**Computed longitudinal speed of sound, Young's modulus and mean nearest-neighbour distance of crystals of three elements**

Covered here: 14 crystals of three elements, each with its longitudinal speed of sound, Young's modulus and mean nearest-neighbour distance as calculated by EAM in LAMMPS.

\begin{tabular}{lrrr}
\hline
crystal & longitudinal speed of sound (km/s) & Young's modulus (GPa) & mean nearest-neighbour distance (Å) \\
\hline
AgAuPt (C2/c) & 3.64 & 113.08 & 2.781 \\
Al12CuPt3 (Im-3m) & 5.56 & 128.88 & 2.770 \\
Ta2W3Mo (Cmm2) & 4.91 & 295.39 & 2.746 \\
TaW12Mo (P-1) & 5.17 & 380.00 & 2.734 \\
CoNiPd2 (P2/m) & 4.89 & 152.17 & 2.639 \\
CoCuAg (Imm2) & 4.35 & 87.61 & 2.611 \\
AlPtMo6 (P-4m2) & 6.02 & 269.99 & 2.601 \\
CoCu2Ag (P3m1) & 4.35 & 92.47 & 2.571 \\
Fe2NiPd (P3m1) & 4.51 & 111.96 & 2.549 \\
TiCu4W (F-43m) & 4.88 & 173.95 & 2.546 \\
Fe2Co2Pt (R3m) & 4.29 & 122.90 & 2.524 \\
Fe2CoNi (R3m) & 4.88 & 122.31 & 2.516 \\
Fe3CoNi2 (C2/m) & 4.93 & 129.20 & 2.513 \\
Fe4CoNi5 (P4/mmm) & 5.14 & 153.99 & 2.507 \\
\hline
\end{tabular}

At 2.781 Å, the mean nearest-neighbour distance of AgAuPt is the largest listed. Fe4CoNi5 sits at the other end with 2.507 Å. Between Young's modulus and mean nearest-neighbour distance, the table shows no evident link.